### Films with (100) faces: work function, mean nearest-neighbour distance and surface energy

This table gives calculated work function, mean nearest-neighbour distance and surface energy of 12 films with (100) faces. The calculations were done with LDA in VASP.

| crystal | crystal structure | film | work function (eV) | mean nearest-neighbour distance (Å) | surface energy (J/m²) |
|---|---|---|---|---|---|
| Ru5Si3(100) | Pbam | 10.4 Å | 4.8 | 2.377 | 2.886 |
| TaNbAsP(100) | Imm2 | 8.3 Å | 4.9 | 2.471 | 2.870 |
| WP(100) | Pnma | 5.7 Å | 5.3 | 2.418 | 2.600 |
| Sc3CoC4(100) | Immm | 6.8 Å | 3.7 | 1.800 | 2.520 |
| NiCu4(100) | C2/m | 10.7 Å | 5.0 | 2.429 | 2.220 |
| TiNb2Al9(100) | C2/m | 6.8 Å | 4.5 | 2.636 | 1.931 |
| TiSi(100) | Cmmm | 3.6 Å | 4.0 | 2.643 | 1.885 |
| Al8Co3(100) | C2/m | 4.0 Å | 4.4 | 2.353 | 1.721 |
| LaRhO3(100) | Pnma | 11.4 Å | 4.4 | 2.065 | 1.641 |
| LaPd2Sb2(100) | P4/nmm | 6.9 Å | 4.3 | 2.716 | 1.019 |
| Ca2Au2Pb(100) | P4/mbm | 7.8 Å | 3.5 | 2.902 | 0.995 |
| Rb2PdTe2(100) | Immm | 4.0 Å | 3.7 | 2.815 | 0.552 |

The largest work function belongs to WP(100) with 5.3 eV, the smallest work function to Ca2Au2Pb(100) with 3.5 eV. For most crystals, the larger the work function, the higher the surface energy. Compare Al8Co3(100) and Sc3CoC4(100). With 4.4 eV, the work function of Al8Co3(100) is larger than the 3.7 eV of Sc3CoC4(100), yet its surface energy, 1.721 J/m², is lower than 2.520 J/m². WP(100) and Ru5Si3(100) also run against the trend. The work function of WP(100) is larger (5.3 eV against 4.8 eV), but the surface energy of WP(100), 2.600 J/m², is lower than the 2.886 J/m² found for Ru5Si3(100).